# Computed change in volume per atom, maximum gap near the Fermi level, substitution energy and distance to the site's neighbours across phosphorus-doped crystals that contain silicon

For 10 phosphorus-doped crystals that contain silicon, I calculated change in volume per atom, maximum gap near the Fermi level, substitution energy and distance to the site's neighbours with PBEsol in GPAW 26.7.0, and the table collects them.

<table>
<tr><th>crystal</th><th>crystal structure</th><th>defect</th><th>change in volume (%)</th><th>max. gap near the Fermi level (eV)</th><th>substitution energy (eV)</th><th>mean distance to neighbours (Å)</th></tr>
<tr><td>TiSi4C5</td><td>Cm</td><td>P-doped, cell of 30 atoms</td><td>−0.74</td><td>1.29</td><td>0.89</td><td>1.814</td></tr>
<tr><td>SiC</td><td>zinc blende</td><td>P-doped, cell of 32 atoms</td><td>−0.84</td><td>1.25</td><td>1.25</td><td>1.821</td></tr>
<tr><td>TiSiC2</td><td>P3m1</td><td>P-doped, cell of 48 atoms</td><td>2.14</td><td>0.51</td><td>0.00</td><td>2.230</td></tr>
<tr><td>SiGe5C6</td><td>P31m</td><td>P-doped, cell of 36 atoms</td><td>3.32</td><td>1.95</td><td>1.99</td><td>2.240</td></tr>
<tr><td>Si9Ge5</td><td>R3m</td><td>P-doped, cell of 42 atoms</td><td>−0.79</td><td>0.33</td><td>0.30</td><td>2.333</td></tr>
<tr><td>Si</td><td>diamond</td><td>P-doped, cell of 32 atoms</td><td>−0.86</td><td>0.46</td><td>0.11</td><td>2.334</td></tr>
<tr><td>Si3Ge</td><td>Cmcm</td><td>P-doped, cell of 32 atoms</td><td>−0.66</td><td>0.32</td><td>0.17</td><td>2.363</td></tr>
<tr><td>Si5Ge</td><td>I-4m2</td><td>P-doped, cell of 30 atoms</td><td>−0.77</td><td>0.48</td><td>0.21</td><td>2.365</td></tr>
<tr><td>SiGe2</td><td>Imm2</td><td>P-doped, cell of 30 atoms</td><td>−0.16</td><td>0.37</td><td>0.46</td><td>2.413</td></tr>
<tr><td>SiGe3</td><td>P-4m2</td><td>P-doped, cell of 32 atoms</td><td>0.44</td><td>0.25</td><td>0.51</td><td>2.425</td></tr>
</table>

Of all entries, P-doped SiGe5C6 shows the largest maximum gap near the Fermi level, 1.95 eV, and P-doped SiGe3 the smallest, 0.25 eV. By and large, the maximum gap near the Fermi level is smaller for crystals whose distance to the site's neighbours is larger.

P-doped Si5Ge goes against this: its distance to the site's neighbours is larger than that of P-doped Si9Ge5 (2.365 Å against 2.333 Å), yet its maximum gap near the Fermi level is larger, 0.48 eV against 0.33 eV. Another case that goes against the trend is P-doped SiGe5C6 versus P-doped SiC. P-doped SiGe5C6 has the larger distance to the site's neighbours (2.240 Å against 1.821 Å), yet its maximum gap near the Fermi level of 1.95 eV is larger than the 1.25 eV of P-doped SiC. Take P-doped TiSiC2 and P-doped SiGe5C6: almost equal in distance to the site's neighbours, at 2.230 Å and 2.240 Å, but clearly apart in maximum gap near the Fermi level, at 0.51 eV and 1.95 eV. Mean maximum gap near the Fermi level: 1.25 eV for the 4 crystals that contain carbon, 0.37 eV for all the others.

The defects are neutral, and their energies are for atoms exchanged with the pure elements.